Point defects in crystals that contain hafnium: distance to the site's neighbours and change in volume per atom

Listed below are 9 point defects in crystals that contain hafnium together with their distance to the site's neighbours and change in volume per atom, as obtained from calculations with MACE-MPA-0 in MACE 0.3.16.

| crystal | crystal structure | defect | mean distance to neighbours (Å) | change in volume (%) |
|---|---|---|---|---|
| Hf4Ni7Ge6 | Im-3m | 14.3% Pd | 2.59 | 2.47 |
| HfTi3O8 | C222 | In-doped, cell of 36 atoms | 2.15 | 1.71 |
| ZrHf2Ni4Sb4 | I-42m | Rh-doped, cell of 44 atoms | 2.67 | 0.80 |
| ZrHf2TiSi8 | C222 | 6.25% Al | 2.77 | 0.51 |
| Zr2Hf2CN3 | R3m | 16.7% O | 2.36 | 0.33 |
| HfC | rock salt | O-doped, cell of 32 atoms | 2.39 | −0.42 |
| Zr3HfO8 | P-4m2 | Nb-doped, cell of 48 atoms | 1.93 | −0.51 |
| HfNbCN | R3m | Ti-doped, cell of 28 atoms | 2.22 | −1.08 |
| Hf5Si3 | P6_3/mcm | 10% Nb | 3.15 | −1.12 |

Of all crystals listed, Hf5Si3 with 10% Nb shows the largest distance to the site's neighbours (3.15 Å). At the other end of the range stands Nb-doped Zr3HfO8, with 1.93 Å. Knowledge of the change in volume per atom of a crystal in this table gives little indication of its distance to the site's neighbours.